We calculated the band gaps of 10 crystals that contain sulfur with B3PW91, using PySCF 2.15.1, and collected the results in the table below. The geometries were taken from an earlier relaxation with rev-vdW-DF2. The mean atomic mass in the table was obtained directly from the formula and not from the calculations.

```
crystal            band gap (eV)  mean atomic mass (u)
Ge2Sn2TeSeS2 (Pm)            1.1                  81.7
Ge2Sn2TeS3 (Pm)              1.2                  75.8
Ge2Sn2TeSe2S (Pm)            1.3                  87.5
Ge4Se3S (Pmm2)               1.4                  69.9
Ge4TeSe2S (Pm)               1.5                  76.0
SnPbSeS (Pm)                 1.5                 109.2
Sn2SeS (Pmc2_1)              1.5                  87.1
SnS (Pnma)                   1.7                  75.4
PtSnS4 (C2/m)                1.9                  73.7
WS2 (P6_3/mmc)               2.0                  82.7
```

The extremes of the band gap were 2.0 eV for WS2 and 1.1 eV for Ge2Sn2TeSeS2. No clear relation between the mean atomic mass and the band gap was found in this table. The band gap of Ge2Sn2TeSeS2 (1.1 eV) and that of WS2 (2.0 eV) differed clearly, although their mean atomic mass was nearly the same, at 81.7 u and 82.7 u.